Change in volume per atom and distance to the site's neighbours across point defects in crystals that contain tungsten, calculated values

The table below lists the change in volume per atom and distance to the site's neighbours of 8 point defects in crystals that contain tungsten, which I calculated with PET-OMat-S in UPET 0.3.1.

| crystal | crystal structure | defect | change in volume (%) | mean distance to neighbours (Å) |
|---|---|---|---|---|
| ZrW2 | cubic Laves | 12.5% Sc | -0.116 | 3.21 |
| Nb2WMo | Pmm2 | 6.25% Pb | 0.979 | 3.05 |
| TiAl6W | C2/m | Sn-doped, cell of 24 atoms | 2.140 | 2.88 |
| TaW | Cmmm | 25% Mo | -0.259 | 2.81 |
| W2B | I4/mcm | Mo-doped, −2% biaxial strain in the (001) plane, cell of 24 atoms | -0.051 | 2.75 |
| RuWSi | P-62m | Ge-doped, cell of 27 atoms | 0.662 | 2.41 |
| Co4WMo | F-43m | 25% Mn | 1.480 | 2.33 |
| WMoN2 | Pmc2_1 | 12.5% Ta | 0.348 | 2.21 |

There is no consistent pattern linking change in volume per atom to distance to the site's neighbours among these entries.